A table of minimum direct gap and ionisation energy for films that contain silicon

For each of 16 films that contain silicon, the table shows the minimum direct gap and ionisation energy. These are calculated values (HSE06@PBE, GPAW). The crystal structures were relaxed beforehand with PBEsol.

| crystal | crystal structure | film | minimum direct gap (eV) | ionisation energy (eV) |
|---|---|---|---|---|
| Si4AsN3O2(110) | – | 9 Å, As at the surface | 2.2 | 5.945 |
| Si3GeH(010) | – | 13 Å, H-capped, H at the surface | 1.3 | 4.742 |
| MgSiO3(001) | C2/c | 9.8 Å | 5.0 | 7.534 |
| SiGe7(110) | C2/m | 13.0 Å, H-capped | 1.1 | 4.725 |
| SiO2(110) | rutile | 14.8 Å | 5.9 | 9.262 |
| Al2SiO5(001) | Cmcm | 13.6 Å | 6.9 | 9.197 |
| ZrSiC2(11-20) | P6_3mc | 5.0 Å | 0.8 | 4.125 |
| Al2Si2O7(001) | C2/c | 13.2 Å | 6.6 | 8.248 |
| HfSiC2(11-20) | R3m | 6.6 Å | 1.7 | 4.201 |
| SiGeSn2O8(010) | Cmm2 | 9.6 Å | 2.5 | 8.500 |
| Si3N4(0001) | P6_3/m | 7.3 Å | 3.3 | 6.685 |
| Li2CdSiO4(100) | C2/m | 19.2 Å | 3.4 | 3.946 |
| SnSiO4(100) | P-42_1m | 6.7 Å | 3.7 | 9.048 |
| MgSiN2(11-20) | P3m1 | 10.8 Å | 3.0 | 5.486 |
| SiSn(11-20) | P3m1 | 8.5 Å, H-capped | 1.8 | 4.936 |
| Si5Sn(010) | Imm2 | 11.9 Å, H-capped | 1.2 | 4.621 |

The ionisation energy mostly goes up with the minimum direct gap. Li2CdSiO4(100) and Si3GeH(010) are an exception. Li2CdSiO4(100) has a larger minimum direct gap than Si3GeH(010) (3.4 eV and 1.3 eV), but a lower ionisation energy (3.946 eV and 4.742 eV). Averaged over the 8 crystals that contain oxygen, the ionisation energy is 7.710 eV. For the others it is 4.940 eV.